### Crystals of space group I4_1md: calculated elastic constant C44 and elastic constant C33

The table lists the elastic constant C44 and elastic constant C33 of 15 crystals of space group I4_1md, calculated with PET-OMAD-S in UPET 0.3.1.

```
crystal	C44 (GPa)	C33 (GPa)
TaN	180.3	579
WP	93.4	311
MoP	85.6	287
TaP	106.4	272
MoAs	65.5	236
TaAs	89.4	231
NbAs	76.4	195
TiAlGa	69.6	188
LaAlSi	49.9	150
CaPdTe	10.6	146
LaAlGe	45.9	139
SrPdTe	17.8	132
BaPdTe	19.6	107
MgAl2Se2S2	33.0	92
Al2TeS2	22.7	48
```

Crystals with a higher elastic constant C33 tend to have a higher elastic constant C44. CaPdTe has a higher elastic constant C33 than MgAl2Se2S2, 146 GPa against 92 GPa. Its elastic constant C44 is nevertheless lower, 10.6 GPa against 33.0 GPa.

The mean elastic constant C44 is 125.4 GPa for the 3 crystals that contain tantalum and 49.2 GPa for the others. Replacing one element by the next in its group decreases the elastic constant C44 each time: TaN 180.3 GPa, TaP 106.4 GPa, TaAs 89.4 GPa.